Calculated mean nearest-neighbour distance, band gap and ionisation energy of films with (110) faces that contain oxygen

The table lists the mean nearest-neighbour distance, band gap and ionisation energy of 9 films with (110) faces that contain oxygen. All values were calculated with PBEsol in Quantum ESPRESSO.

```
crystal	crystal structure	film	mean nearest-neighbour distance (Å)	band gap (eV)	ionisation energy (eV)
ZrTiO4(110)	C2/m	3.6 Å	1.88	3.7	7.598
In2O3(110)	C2/m	6.4 Å	2.06	1.3	6.781
BeO(110)	P4_2/mnm	14.7 Å	1.59	5.5	7.190
HfTiO4(110)	C2/m	10.9 Å	1.90	3.3	7.301
MgZnO2(110)	P4/mmm	8.5 Å	2.11	1.3	4.575
V2Zn2O7(110)	C2/m	10.1 Å	1.77	2.3	7.554
Ba2LiReO6(110)	Fm-3m	11.4 Å	2.06	1.8	5.596
TiO2(110)	C2/m	3.6 Å	1.81	3.2	7.533
SiO2(110)	C222_1	4.4 Å	1.63	5.5	8.361
```

- Sorting by ionisation energy roughly sorts by band gap in the same direction. The match is not exact.
- V2Zn2O7(110) has a higher ionisation energy than BeO(110), at 7.554 eV against 7.190 eV. Yet its band gap is smaller, at 2.3 eV against 5.5 eV.
- BeO(110) and HfTiO4(110) have nearly the same ionisation energy, at 7.190 eV and 7.301 eV. Their band gap differs clearly, at 5.5 eV and 3.3 eV.